### Volume per atom, band gap on the k-point mesh and maximum atomic spin moment of crystals that contain barium, calculated values

Calculations with PBE+U in VASP 6.6.1 supply the volume per atom, band gap on the k-point mesh and maximum atomic spin moment of the 6 crystals that contain barium shown below. A gap below 0.1 eV counts as zero.

```
crystal             volume per atom (Å³)  gap on the k-point mesh (eV)  max. spin moment of an atom (μB)
Ba3V2MoO9 (P1)                      13.8                           0.8                              1.83
Ba4CrW2O12 (R-3m)                   14.1                           0.5                              2.16
Ba2CrAlO5 (Imma)                    14.4                           2.4                              2.93
Ba2GaNiF9 (P2_1)                    14.9                           5.1                              1.83
Ba2Co3AgO6 (Fmmm)                   15.1                           1.0                              2.58
BaFe2Si2O8 (P-3c1)                  16.1                           3.3                              4.27
```

The band gap on the k-point mesh ranges from 0.5 eV for Ba4CrW2O12 to 5.1 eV for Ba2GaNiF9. Crystals with a larger volume per atom tend, on the whole, to have a larger band gap on the k-point mesh as well. An exception is found in Ba4CrW2O12 and Ba3V2MoO9. The volume per atom of Ba4CrW2O12 is larger (14.1 Å³ against 13.8 Å³), but its band gap on the k-point mesh, at 0.5 eV, is smaller than that of Ba3V2MoO9, at 0.8 eV.

The present calculations say nothing about whether each of these crystals can be made, and a number of them remain hypothetical.